# Calculated volume per atom and density of crystals of three elements

This table gives calculated values, not measured ones: the volume per atom and density of 17 crystals of three elements, obtained with SevenNet-0 in SevenNet. The formula alone fixes the mean atomic mass, so this column is not a calculated result.

```
crystal      structure  mean atomic mass (u)  volume per atom (Å³)  density (g/cm³)
Sc3AlC           Pm-3m                    35                  18.4            3.143
GaBP2            P-4m2                    36                  15.7            3.775
GeSnO4              P2                    43                  17.0            4.153
Al4CuRu         P4/mmm                    45                  17.0            4.446
Rb2ReF6          P-3m1                    52                  17.7            4.909
TiNiGe    half-Heusler                    60                  15.3            6.492
ZnNi4O5           Immm                    38                   9.6            6.585
HfGeSe4         I4_1/a                    95                  23.2            6.772
YInN2           P4/mmm                    58                  14.0            6.885
Mn3PdN           Pm-3m                    57                  12.2            7.742
AlCu2Ag          F-43m                    65                  13.9            7.800
Fe2Ni5Rh          Pmmm                    64                  11.5            9.161
Co2CuRu           Imm2                    71                  12.1            9.700
AlPtMo6           Pm-3                   100                  15.6           10.591
NiPtGe2         Pmc2_1                   100                  15.2           10.876
Co2PdPt           Pmmm                   105                  13.5           12.918
HfW3C2        P6_3/mmc                   126                  13.8           15.159
```

Where the mean atomic mass is higher, the density is mostly higher too. The tendency does not hold between HfGeSe4 and Fe2Ni5Rh: the mean atomic mass is 95 u for HfGeSe4 and 64 u for Fe2Ni5Rh, but the density is 6.772 g/cm³ for HfGeSe4 and 9.161 g/cm³ for Fe2Ni5Rh, so HfGeSe4 has the lower density. The heavier atoms of HfGeSe4 would on their own raise the density, but the volume per atom of HfGeSe4, 23.2 Å³, exceeds that of Fe2Ni5Rh, 11.5 Å³, by enough to make HfGeSe4 the less dense crystal. Of all entries, HfW3C2 reaches the highest density (15.159 g/cm³), while Sc3AlC shows the lowest (3.143 g/cm³).